The Fermi velocity and density of states near the Fermi level were calculated for 11 crystals of two elements. The method is LDA. The program is GPAW. Relaxation of the structures was done earlier, with r2SCAN. The mean atomic mass is not a calculated result. It follows from the formula.

| crystal | structure | mean Fermi velocity (×10⁵ m/s) | DOS within 0.2 eV of the Fermi level (states/eV per atom) | mean atomic mass (u) |
|---|---|---|---|---|
| TiCo | WC type | 2.3 | 1.297 | 53.40 |
| CoCu | NiAs type | 3.1 | 1.047 | 61.24 |
| FeNi3 | Cu3Au type | 3.1 | 0.777 | 57.98 |
| CoNi | NiAs type | 3.2 | 1.047 | 58.81 |
| CoRu3 | Pmm2 | 3.6 | 1.110 | 90.54 |
| AgIr | Cmmm | 3.7 | 1.131 | 150.05 |
| SiPb3 | R3m | 6.1 | 0.262 | 162.42 |
| LuGa3 | Cu3Au type | 8.0 | 0.382 | 96.03 |
| YC2 | I4/mmm | 9.3 | 0.259 | 37.64 |
| GaP | WC type | 10.7 | 0.392 | 50.35 |
| BP | rock salt | 10.9 | 0.379 | 20.89 |

Crystals with a higher density of states near the Fermi level mostly have a lower Fermi velocity. AgIr is an exception. Its density of states near the Fermi level is higher than that of FeNi3 (1.131 states/eV per atom against 0.777 states/eV per atom). But its Fermi velocity is higher: 3.7 ×10⁵ m/s against 3.1 ×10⁵ m/s. Mean density of states near the Fermi level of the 4 crystals that contain cobalt: 1.125 states/eV per atom. Mean density of states near the Fermi level of the others: 0.512 states/eV per atom.